The table below lists the surface energy and minimum direct gap of 6 films that contain strontium, calculated with r2SCAN in the unnamed plane-wave code.

| crystal | crystal structure | film | surface energy (J/m²) | minimum direct gap (eV) |
|---|---|---|---|---|
| SrSO3(010) | P2_1/m | 10.5 Å | 0.648 | 4.48 |
| SrAlGaS4(101) | P4/nbm | 9.2 Å | 0.734 | 3.01 |
| SrCa2F6(10-10) | P-3m1 | 13.6 Å | 0.832 | 6.53 |
| SrMg2As2(11-20) | P-3m1 | 17.6 Å | 0.875 | 1.80 |
| SrBi2O6(11-20) | P-31m | 5.6 Å | 0.987 | 1.41 |
| SrCaTi2O6(100) | I-42m | 8.1 Å | 1.167 | 2.85 |

Crystals with a larger minimum direct gap tend to have a lower surface energy. The trend does not hold for every pair. SrCa2F6(10-10) has the larger minimum direct gap (6.53 eV against 4.48 eV), yet its surface energy is higher than that of SrSO3(010) (0.832 J/m² against 0.648 J/m²).